# Computed density of states near the Fermi level and volume per atom across crystals that contain zirconium

Here we collect 12 crystals that contain zirconium and their density of states near the Fermi level and volume per atom. Every value was calculated with PBEsol, using VASP.

| crystal | structure | DOS within 0.2 eV of the Fermi level (states/eV per atom) | volume per atom (Å³) |
|---|---|---|---|
| Zr4AlCd | P-6m2 | 0.857 | 20.7 |
| Zr2Ti3 | R-3m | 1.864 | 18.6 |
| Zr2RuSi | P6_3/mmc | 0.760 | 18.4 |
| Zr2SiAs | Pmn2_1 | 0.442 | 17.9 |
| ZrTa3Si2 | Fmm2 | 0.587 | 16.5 |
| Zr2ZnCuSi4 | P-4m2 | 0.150 | 15.3 |
| ZrC | P6_3/mmc | 0.098 | 15.1 |
| ZrVSi2 | Pmmm | 0.734 | 15.1 |
| Zr2Hf2CN3 | P3m1 | 0.258 | 11.8 |
| ZrTiN2 | C2/m | 0.396 | 10.7 |
| ZrVC2 | R-3m | 0.435 | 10.7 |
| ZrTi2Nb2N5 | R3m | 0.431 | 10.3 |

There is a rough trend that the density of states near the Fermi level is higher where the volume per atom is larger. The trend breaks for Zr2ZnCuSi4 and ZrVC2. Zr2ZnCuSi4 has a volume per atom of 15.3 Å³ and ZrVC2 one of 10.7 Å³, yet the density of states near the Fermi level is 0.150 states/eV per atom for Zr2ZnCuSi4 and 0.435 states/eV per atom for ZrVC2, so lower for Zr2ZnCuSi4. Not every crystal in this list is necessarily one that can be made, since calculations of this kind don't show that, and some exist only on paper.